Results for crystals of three elements: band gaps

The table lists the band gaps of 15 crystals of three elements, as calculated with mBJ in VASP. Prior to the calculations, each crystal structure had been relaxed with PBE. The mean atomic mass follows from the chemical formula alone and is not a result of the calculations.

```
crystal,structure,band gap (eV),mean atomic mass (u)
Hg2SnSe4,I-4,0.97,119
Pb4SeS3,Cmmm,1.10,125
TaAlO4,C2/m,5.31,45
LiAgF2,I-42d,3.88,38
TaNbSe5,Cm,0.67,96
CaSnF4,P2_1,5.00,39
AlInO3,R-3c,3.65,38
CuInS2,I-42d,0.53,61
NaLuO2,I4_1/amd,6.95,57
GaInP2,P-4m2,1.77,62
KAg3Se2,C2/m,0.91,87
In3Sb2As,Imm2,0.00,110
YAlO3,R-3c,6.12,33
GaInO3,R32,3.37,47
Pb4SeS3,Pmmm,1.11,125
```

The band gap ranges from 0.00 eV for In3Sb2As to 6.95 eV for NaLuO2. On the whole, a higher mean atomic mass goes together with a smaller band gap in this table.

The tendency does not hold for every pair. For Pb4SeS3 (Pmmm), the mean atomic mass is higher than for CuInS2 (125 u and 61 u), but the band gap is larger (1.11 eV and 0.53 eV). The mean band gap is 5.08 eV for the 5 crystals that contain oxygen and 1.59 eV for the others.